Using GPAW at the r2SCAN level, I obtained the lattice parameters a of 13 crystals of space group R-3m that contain platinum, as listed below. I did not calculate the mean atomic mass. It is fixed by the chemical formula alone.

| crystal | mean atomic mass (u) | a (Å) |
|---|---|---|
| CuPt | 129 | 2.7209 |
| PtRu | 148 | 2.7385 |
| PtRh | 149 | 2.7546 |
| PtIr | 194 | 2.7676 |
| PdPt | 151 | 2.7707 |
| CoPtO2 | 72 | 2.8294 |
| AuPt | 196 | 2.8415 |
| AlPt | 111 | 2.9156 |
| MgPt | 110 | 2.9827 |
| PtGeO2 | 75 | 3.0150 |
| PtSnO2 | 86 | 3.2938 |
| NiPtSi4 | 61 | 3.9579 |
| Al2Cu5Pt | 71 | 4.1519 |

The lattice parameter a is largest for Al2Cu5Pt, with 4.1519 Å, and smallest for CuPt, with 2.7209 Å. In most cases, the crystal with the higher mean atomic mass has the smaller lattice parameter a. Not every pair follows this. For AuPt the mean atomic mass is 196 u and for CuPt it is 129 u, so AuPt has the higher mean atomic mass, yet the lattice parameter a of AuPt, 2.8415 Å, is larger than that of CuPt, 2.7209 Å. Nearly the same mean atomic mass does not mean the same lattice parameter a here: CoPtO2 has 72 u and 2.8294 Å, Al2Cu5Pt has 71 u and 4.1519 Å.